**Computed distance to the site's neighbours and density of states near the Fermi level of point defects in crystals that contain silicon**

The table lists 20 point defects in crystals that contain silicon with their distance to the site's neighbours and density of states near the Fermi level, calculated with r2SCAN in VASP 6.6.1.

```
crystal     crystal structure                      defect  mean distance to neighbours (Å)  DOS within 0.4 eV of the Fermi level (states/eV per atom)
Si3Ge3Sn2                P3m1                    8.33% Al                             2.54                                                      0.082
SiGe2C                    R3m                      25% Ga                             2.25                                                      0.145
ZrTiSi2Ge2                 P2                      25% Hf                             2.84                                                      0.320
BaSi2               CdI2 type                    16.7% Na                             3.25                                                      0.268
NbSi2                  P6_422                    16.7% Cr                             2.64                                                      0.343
Ta2Si                  I4/mcm  Sc-doped, cell of 24 atoms                             3.03                                                      0.541
TiMoSi2                Pmn2_1                    12.5% Zr                             2.70                                                      0.517
NbSi3C4                  P3m1   P-doped, cell of 32 atoms                             1.82                                                      0.258
Si2Sn                      Cm                     4.17% P                             2.46                                                      0.123
V5SiB2                 I4/mcm                      25% Cl                             2.30                                                      0.474
NbReSi                  P-62m                    16.7% Ge                             2.51                                                      0.575
Ru2SiGe                P4/mmm                    12.5% As                             2.57                                                      0.198
NiPtSi2                  P4mm                    12.5% Pb                             2.80                                                      0.374
TiNiSi4                P4/mmm  Pt-doped, cell of 24 atoms                             2.46                                                      0.305
SrAg2Si2               I4/mmm                      10% Cu                             2.50                                                      0.296
CoSi2                fluorite  Ir-doped, cell of 24 atoms                             2.43                                                      0.333
PdPtSi2                Pmn2_1                    6.25% Sb                             2.74                                                      0.268
TiSiGe                     P2                      25% Sc                             2.94                                                      0.406
MoSiC2                  P-4m2                       25% B                             2.10                                                      0.550
Si5GeC4                 I-4m2                     12.5% P                             2.29                                                      0.140
```

Sorting the crystals by distance to the site's neighbours gives no clear pattern in their density of states near the Fermi level. NbReSi with 16.7% Ge has the highest density of states near the Fermi level in the table, 0.575 states/eV per atom, and Si3Ge3Sn2 with 8.33% Al the lowest, 0.082 states/eV per atom.